The table below lists the mean nearest-neighbour distance and density of states near the Fermi level of 9 sheets that contain rhenium, all calculated with PBEsol in VASP.

| crystal | mean nearest-neighbour distance (Å) | DOS within 0.2 eV of the Fermi level (states/eV per atom) |
|---|---|---|
| ReW3Te2Se6 | 2.541 | 0.20 |
| ReWTeS3 | 2.433 | 0.52 |
| ReTeS | 2.497 | 0.74 |
| PtReTe2Se2 | 2.533 | 0.51 |
| ReW2Se3S3 | 2.432 | 0.71 |
| ReMoS4 | 2.380 | 0.50 |
| OsReO6 | 1.821 | 0.42 |
| Re2TeSe2S | 2.469 | 0.26 |
| Re2SeS3 | 2.402 | 0.25 |

If the crystals are sorted by mean nearest-neighbour distance, their density of states near the Fermi level shows no clear pattern.